Listed here are 15 crystals that contain tin with their elastic constant C44 and Debye temperature. The values come from calculations with LDA, run in the unnamed code.

| crystal | structure | C44 (GPa) | elastic Debye temperature (K) |
|---|---|---|---|
| CaCoNiSn2 | I-4m2 | 15 | 208 |
| Sn2SeS3 | R-3m | 26 | 271 |
| CePdSn | half-Heusler | 28 | 238 |
| Mg2Sn | antifluorite | 34 | 324 |
| Sc2CdSnO6 | P-6m2 | 48 | 348 |
| Si2Sn3C | I-4m2 | 52 | 333 |
| SnTe | R3m | 54 | 233 |
| Li8SnO6 | P6_3cm | 56 | 596 |
| Si7Ge8Sn | F-43m | 66 | 420 |
| SrCaSn2O6 | P4/mmm | 73 | 559 |
| MgSnO3 | R-3 | 78 | 568 |
| MoSn2 | P6_222 | 78 | 363 |
| Zn6SnO8 | Fm-3m | 82 | 472 |
| Si3SnC4 | P-43m | 197 | 844 |
| Si7SnC8 | F-43m | 217 | 970 |

Between CaCoNiSn2, at 15 GPa, and Si7SnC8, at 217 GPa, lie all other elastic constants C44 of the table. The Debye temperature and the elastic constant C44 mostly rise together in this table.

Li8SnO6 runs against this tendency: its Debye temperature of 596 K is higher than that of MoSn2 (363 K), yet its elastic constant C44, 56 GPa, is lower than the 78 GPa of MoSn2. Also at odds with the tendency is Mg2Sn relative to SnTe. Its Debye temperature (324 K) is higher than that of SnTe (233 K), and still its elastic constant C44 (34 GPa) is lower than the value for SnTe (54 GPa).